Here we give the band gap, electron affinity and surface energy of 10 films that contain arsenic. The values come from PBEsol calculations in Quantum ESPRESSO 7.5.

\begin{tabular}{lrrrrr}
\hline
crystal & crystal structure & film & band gap (eV) & electron affinity (eV) & surface energy (J/m²) \\
\hline
Al5As4P(100) & I-4m2 & 8.0 Å & 1.052 & 4.37 & 0.834 \\
Ga2AsP(001) & C2/m & 6.7 Å & 0.567 & 4.44 & 0.673 \\
AlAs(11-20) & wurtzite & 4.0 Å & 1.971 & 3.78 & 0.654 \\
Mg2As2O7(110) & C2/m & 5.1 Å & 3.317 & 4.34 & 0.652 \\
GaIn2As3(010) & Cc & 6.3 Å & 0.255 & 4.71 & 0.618 \\
Al2Ga3Sb4As(100) & Imm2 & 8.6 Å & 0.477 & 4.22 & 0.606 \\
In2AsP(11-20) & R3m & 8.5 Å & 1.047 & 4.02 & 0.589 \\
AlGaAsN(11-20) & R3m & 5.4 Å & 0.302 & 4.73 & 0.576 \\
Ga3In2As3P2(010) & Imm2 & 4.1 Å & 1.130 & 3.85 & 0.556 \\
GaIn4Sb3As2(11-20) & R3m & 6.7 Å & 0.202 & 4.52 & 0.490 \\
\hline
\end{tabular}

The table shows a trend. When the band gap is larger, the electron affinity is mostly smaller. Al2Ga3Sb4As(100) and Al5As4P(100) are a counterexample. With 1.052 eV against 0.477 eV, Al5As4P(100) has the larger band gap. But its electron affinity is larger: 4.37 eV, against 4.22 eV for Al2Ga3Sb4As(100). The electron affinity is largest for AlGaAsN(11-20) (4.73 eV) and smallest for AlAs(11-20) (3.78 eV).